The volume per atom, density, band gap and formation energy of 7 crystals of space group I-4m2 that contain germanium are shown below. They were computed with VASP 6.6.1 at the MS2 level.

```
crystal	volume per atom (Å³)	density (g/cm³)	band gap (eV)	formation energy (eV/atom)
SiGe4	22.34	4.737	0.7	0.0221
Si3Ge5Sn2	24.03	4.733	0.4	0.0910
GeSnO4	12.17	5.808	1.6	-1.7505
HfSi2GeO8	10.06	5.989	1.9	-2.6362
Hf2SiGeO8	11.05	7.332	5.4	-3.0711
HfGeO4	12.30	7.092	3.2	-2.6560
Ge4Sn	25.20	5.393	0.0	0.0376
```

The band gap ranges from 0.0 eV for Ge4Sn to 5.4 eV for Hf2SiGeO8. Crystals with a larger band gap mostly have a lower formation energy. The tendency does not hold for Si3Ge5Sn2 and Ge4Sn. The band gap of Si3Ge5Sn2 is larger: 0.4 eV against 0.0 eV. But its formation energy is higher: 0.0910 eV/atom against 0.0376 eV/atom. The table holds 3 crystals that contain hafnium. The mean band gap is 3.5 eV for these and 0.7 eV for the rest.